### Crystals that contain hafnium: minimum optical phonon frequency, maximum zone-centre phonon frequency without LO shift, transverse speed of sound and shear modulus

The following table gives the minimum optical phonon frequency, maximum zone-centre phonon frequency without LO shift, transverse speed of sound and shear modulus of 7 crystals that contain hafnium. The values are results of PET-OMAD-S calculations carried out in UPET.

| crystal | structure | min. optical phonon at Γ (cm⁻¹) | max. phonon at Γ, no LO shift (cm⁻¹) | transverse speed of sound (km/s) | shear modulus (GPa) |
|---|---|---|---|---|---|
| HfNbV2N4 | P-6m2 | 97.8 | 697.09 | 4.099 | 155.6 |
| Hf2CdAg | P4mm | 82.5 | 157.80 | 1.892 | 43.2 |
| Zr3Hf3Al6C10 | P-3m1 | 49.8 | 802.44 | 4.614 | 147.6 |
| ZrHfTi2Si8 | Cm | 125.0 | 445.34 | 4.172 | 94.7 |
| HfTi3C2N2 | Pmm2 | 164.6 | 700.16 | 4.804 | 175.7 |
| Hf2Hg | I4/mmm | 82.6 | 150.37 | 1.277 | 24.0 |
| Hf2Be2AlSb | P-6m2 | 122.9 | 608.75 | 2.638 | 62.6 |

On the whole, the shear modulus is higher where the transverse speed of sound is higher. The tendency fails for Zr3Hf3Al6C10 relative to HfNbV2N4: the transverse speed of sound is higher for Zr3Hf3Al6C10 (4.614 km/s, as against 4.099 km/s), whereas the shear modulus is lower (147.6 GPa, as against 155.6 GPa).

HfTi3C2N2 shows the highest shear modulus in the table (175.7 GPa), Hf2Hg the lowest (24.0 GPa). The transverse speed of sound hardly separates HfNbV2N4 (4.099 km/s) from ZrHfTi2Si8 (4.172 km/s), yet the shear modulus does, at 155.6 GPa and 94.7 GPa. These results do not indicate which of the crystals can be prepared. Some of them have so far existed only on paper.